Here we compare 6 films with (001) faces. For each one the table gives the electron affinity, ionisation energy and band gap. The values come from PBE+D4 calculations in CP2K. All structures are first relaxed with PBEsol. Only then do we compute the values.

<table>
<tr><th>crystal</th><th>crystal structure</th><th>film</th><th>electron affinity (eV)</th><th>ionisation energy (eV)</th><th>band gap (eV)</th></tr>
<tr><td>Na2S(001)</td><td>Pnma</td><td>4.2 Å</td><td>1.366</td><td>2.987</td><td>1.6</td></tr>
<tr><td>SrO(001)</td><td>rock salt</td><td>15.4 Å</td><td>0.835</td><td>3.535</td><td>2.7</td></tr>
<tr><td>AlN(001)</td><td>rock salt</td><td>4.0 Å</td><td>1.907</td><td>5.079</td><td>3.2</td></tr>
<tr><td>CsCNO(001)</td><td>Pnma</td><td>11.2 Å</td><td>1.112</td><td>5.620</td><td>4.5</td></tr>
<tr><td>Li2HIO(001)</td><td>Pnma</td><td>9.7 Å</td><td>1.877</td><td>5.756</td><td>3.9</td></tr>
<tr><td>KF(001)</td><td>rock salt</td><td>16.0 Å</td><td>0.647</td><td>6.005</td><td>5.4</td></tr>
</table>

The table shows a trend. The ionisation energy is usually higher in crystals whose band gap is larger. An exception is CsCNO(001) against Li2HIO(001): CsCNO(001) has the larger band gap of the two (4.5 eV against 3.9 eV), yet its ionisation energy of 5.620 eV is lower than that of Li2HIO(001) (5.756 eV). The ionisation energy ranges from 2.987 eV for Na2S(001) to 6.005 eV for KF(001).